## Calculated bulk modulus and lattice parameter a for crystals of space group P3m1 that contain rhodium

Each row is one of 7 crystals of space group P3m1 that contain rhodium. The columns give the bulk modulus and lattice parameter a. These are calculated values (SevenNet-l3i5, SevenNet).

```
crystal    bulk modulus (GPa)  a (Å)
CoRh                    207.3   2.66
Al3NiRh                 151.1   4.10
Co2RhIr                 274.8   2.67
CoCuRhIr                197.1   2.68
Co2RhRu                 247.9   2.66
Al7Co4Rh3               146.8   2.82
Co2NiRh                 225.9   2.60
```

Crystals with a larger lattice parameter a tend to have a lower bulk modulus. Take Co2RhIr and Co2NiRh. The lattice parameter a of Co2RhIr is larger (2.67 Å vs. 2.60 Å), but its bulk modulus is higher (274.8 GPa vs. 225.9 GPa). This goes against the trend. Al3NiRh has the largest lattice parameter a in the table, with 4.10 Å. Co2NiRh has the smallest lattice parameter a, with 2.60 Å.